**Crystals of three elements and their minimum direct gaps**

The following table gathers calculated minimum direct gaps for 9 crystals of three elements. The calculations were performed in Quantum ESPRESSO at the PBEsol level. Unlike the other columns, the mean atomic mass is fixed by the formula alone and was not calculated.

| crystal | structure | minimum direct gap (eV) | mean atomic mass (u) |
|---|---|---|---|
| AgPF4 | Cmmm | 1.982 | 35.81 |
| RbScS2 | R-3m | 2.451 | 48.64 |
| CsTlF2 | P4/mmm | 3.305 | 93.82 |
| Cs2HgO2 | I4/mmm | 2.316 | 99.68 |
| Sr6GaP5 | P6_3/mcm | 1.087 | 62.53 |
| YH3O3 | P6_3 | 4.015 | 19.99 |
| Ga7As3P4 | R3m | 0.927 | 59.77 |
| Li6SeC | R-3m | 0.902 | 16.58 |
| ScInN2 | P-6m2 | 0.659 | 46.95 |

At 4.015 eV, the minimum direct gap of YH3O3 is the largest in the table, whereas that of ScInN2, at 0.659 eV, is the smallest. Within this table, the mean atomic mass and the minimum direct gap show no clear relation to one another.